Calculated density, lattice parameter c, lattice parameter b and volume per atom of crystals of space group Pmmn that contain nitrogen

Below are 6 crystals of space group Pmmn that contain nitrogen with their density, lattice parameter c, lattice parameter b and volume per atom. All values come from PBE calculations run in CP2K 2026.2.

| crystal | density (g/cm³) | c (Å) | b (Å) | volume per atom (Å³) |
|---|---|---|---|---|
| ZrHfN2 | 10.35 | 5.5038 | 5.47 | 11.9 |
| HfNbN2 | 11.09 | 5.3216 | 5.51 | 11.2 |
| HfTaN2 | 14.53 | 5.2896 | 5.50 | 11.1 |
| ZrTiN2 | 6.38 | 5.3008 | 5.33 | 10.9 |
| TaNbN2 | 11.69 | 6.3824 | 4.35 | 10.7 |
| ZrVN2 | 6.84 | 5.1392 | 5.35 | 10.3 |

There is a general tendency for the volume per atom to be larger in crystals where the lattice parameter b is larger. Compare HfNbN2 and ZrHfN2: the lattice parameter b of HfNbN2 is larger (5.51 Å against 5.47 Å), while its volume per atom of 11.2 Å³ is smaller than the 11.9 Å³ of ZrHfN2.

Crystals that contain hafnium (3 of them) average 5.49 Å in lattice parameter b, compared with 5.01 Å for the remaining entries. At the two ends of the lattice parameter b range are HfNbN2, with 5.51 Å, and TaNbN2, with 4.35 Å.